## Calculated band gap, volume per atom and density for crystals of space group Cm

We calculated the band gap, volume per atom and density of 14 crystals of space group Cm with PBE, using VASP. The table collects the results. The column with the mean atomic mass needs no calculation. The formula fixes it.

```
crystal        band gap (eV)  volume per atom (Å³)  mean atomic mass (u)  density (g/cm³)
Al4B4P7N                 0.0                  14.9                 23.87              2.7
YAl4InN6                 2.2                  12.4                 32.97              4.4
CdCuSeSO8                0.0                  13.4                 34.58              4.3
Y3ScO6                   3.8                  13.3                 40.77              5.1
AlIn2N3                  0.6                  14.0                 49.77              5.9
AlGaIn4N6                0.4                  14.3                 53.34              6.2
Fe2BiSbO6                0.0                  14.4                 53.84              6.2
Ga2InP3                  0.8                  22.7                 57.86              4.2
AlGa2Sb2As               0.0                  27.9                 80.81              4.8
GaIn4As4P                0.0                  27.9                 85.97              5.1
Ta3NbAs6P2               0.0                  17.8                 95.60              8.9
CoNiPt6Si4Ge4            0.0                  15.2                105.69             11.5
GaIn2Sb3                 0.0                  34.3                110.77              5.4
Hg6TeSe3S2               0.0                  31.0                136.01              7.3
```

The volume per atom ranges from 12.4 Å³ for YAl4InN6 up to 34.3 Å³ for GaIn2Sb3. Crystals with a higher mean atomic mass mostly have a larger volume per atom too.

Y3ScO6 and Al4B4P7N go against this. Y3ScO6 has the higher mean atomic mass, 40.77 u to 23.87 u, while its volume per atom of 13.3 Å³ is smaller than the 14.9 Å³ of Al4B4P7N. Another pair that does not fit is CoNiPt6Si4Ge4 and AlGa2Sb2As. With 105.69 u against 80.81 u, CoNiPt6Si4Ge4 has the higher mean atomic mass. Its volume per atom, however, is smaller: 15.2 Å³ for CoNiPt6Si4Ge4 against 27.9 Å³ for AlGa2Sb2As. Split the table: 5 crystals contain gallium. Their mean volume per atom is 25.4 Å³, against 16.3 Å³ for the rest. Measured volumes are usually slightly smaller than those from PBE, so the densities here are likely slightly too low. Some of these crystals exist only on paper, and calculations like these do not tell whether all of them can be made.